**Calculated mean nearest-neighbour distance, maximum zone-centre phonon frequency without LO shift and minimum direct gap for crystals that contain magnesium**

The table below lists mean nearest-neighbour distance, maximum zone-centre phonon frequency without LO shift and minimum direct gap for 13 crystals that contain magnesium. These are calculated values, obtained with PBE+D3 using SIESTA.

```
crystal            structure  mean nearest-neighbour distance (Å)  max. phonon at Γ, no LO shift (cm⁻¹)  minimum direct gap (eV)
MgSiN2                   R3m                                 1.79                               1043.37                    1.477
MgZnO2                  Cmmm                                 1.97                                589.50                    2.052
MgF2                  rutile                                 2.02                                490.45                    6.666
MgZnCdO3                P3m1                                 2.02                                587.58                    0.573
KMgH3       cubic perovskite                                 2.18                               1179.82                    4.501
MgZnPF                 P-6m2                                 2.30                                386.90                    0.324
MgZn3Se2S2              P3m1                                 2.40                                391.28                    1.722
MgS              zinc blende                                 2.46                                337.42                    3.503
MgHgSe2                 P3m1                                 2.60                                280.58                    0.634
MgHgBr4                P-4m2                                 2.61                                339.83                    2.210
Mg4TeSe3               P-43m                                 2.62                                328.74                    2.346
CaMgGe          half-Heusler                                 2.92                                233.63                    1.356
KMgBi                 P4/nmm                                 3.23                                260.05                    0.445
```

The mean nearest-neighbour distance is largest for KMgBi, with 3.23 Å, and smallest for MgSiN2, with 1.79 Å. If you compare maximum zone-centre phonon frequencies without LO shift and mean nearest-neighbour distances, the crystals with the higher maximum zone-centre phonon frequencies without LO shift mostly have the smaller mean nearest-neighbour distances. An example that does not fit is KMgH3 against MgZnO2: 1179.82 cm⁻¹ against 589.50 cm⁻¹ in maximum zone-centre phonon frequency without LO shift, but 2.18 Å against 1.97 Å in mean nearest-neighbour distance, so the mean nearest-neighbour distance of KMgH3 is larger.